Computed density and lattice parameter a of crystals of space group P3m1 that contain selenium

This file holds density and lattice parameter a for 13 crystals of space group P3m1 that contain selenium. The values come from rev-vdW-DF2 calculations run in VASP. The column for mean atomic mass is taken from the formula. No calculation was needed for it.

```
crystal,density (g/cm³),mean atomic mass (u),a (Å)
Re2TeSe3,9.54,122.8,3.367
PtMo3Te3Se5,7.83,105.0,3.410
TiMo4Te6Se4,7.15,100.9,3.469
MoPbSe4,7.30,103.2,3.524
HfTaSe3S,7.71,104.7,3.573
Zr2TiTa2Se10,6.67,92.1,3.594
HfTiSe3S,6.09,82.6,3.602
PtWSnSe6,7.84,107.9,3.675
Hf5Se7S3,7.12,102.8,3.698
ZrGaIn7Se7,5.51,94.8,3.894
Ga2Ag2TeSe3,5.56,90.0,4.028
GaIn7TeSe7,5.39,97.1,4.061
Ca3SiSe,2.70,45.5,4.681
```

Among these crystals, the lattice parameter a of Ca3SiSe is largest, at 4.681 Å. The lattice parameter a of Re2TeSe3 is smallest, at 3.367 Å. In most cases, the density is lower where the lattice parameter a is larger. This is a tendency, not a rule. Compare PtWSnSe6 and TiMo4Te6Se4. PtWSnSe6 has the larger lattice parameter a, 3.675 Å against 3.469 Å. But its density is higher, 7.84 g/cm³ against 7.15 g/cm³. Of the crystals listed, 3 contain molybdenum. On average their lattice parameter a is 3.468 Å. The other crystals average 3.817 Å.